The table lists the minimum direct gap and electron affinity of 6 films with (110) faces, calculated with RPBE in Quantum ESPRESSO 7.5. Before these calculations, each structure was relaxed with PBEsol.

```
crystal    crystal structure             film  minimum direct gap (eV)  electron affinity (eV)
YVO4(110)           I4_1/amd            7.5 Å                      2.8                    4.57
TiO2(110)           I4_1/amd           12.0 Å                      2.3                    4.31
CdSe(110)        zinc blende            8.6 Å                      1.5                    4.09
ZnS(110)         zinc blende           17.1 Å                      2.5                    3.44
C(110)               diamond  6.3 Å, H-capped                      2.1                    1.10
CsF(110)           rock salt           12.8 Å                      4.1                    0.86
```

Knowing the minimum direct gap of a crystal in this table says little about its electron affinity. The minimum direct gap ranges from 1.5 eV for CdSe(110) to 4.1 eV for CsF(110).